**Table of density of states near the Fermi level and work function for sheets that contain tellurium**

The density of states near the Fermi level and work function of 10 sheets that contain tellurium were calculated with LDA in PySCF and are tabulated below. Structures had previously been relaxed with PBE+D3(BJ).

```
crystal                           form  DOS within 0.2 eV of the Fermi level (states/eV per atom)  work function (eV)
MoTeSe                        2 layers                                                       0.34                 4.9
As2TeC2                   single layer                                                       0.25                 4.7
MoTe2                         3 layers                                                       0.32                 4.7
ZrTe2                         3 layers                                                       0.32                 5.1
B2TeS2           turned 180°, S over B                                                       0.32                 3.8
WMoTe4                        3 layers                                                       0.24                 4.6
ZrTeSe            parallel, Se over Te                                                       0.25                 5.2
HfTe2                         4 layers                                                       0.28                 5.0
In2Te3   parallel, Te over a deeper Te                                                       0.39                 5.4
TaVTe4                    single layer                                                       0.54                 4.7
```

Here density of states near the Fermi level gives no clear indication of work function. The largest work function, 5.4 eV, belongs to In2Te3, the smallest, 3.8 eV, to B2TeS2.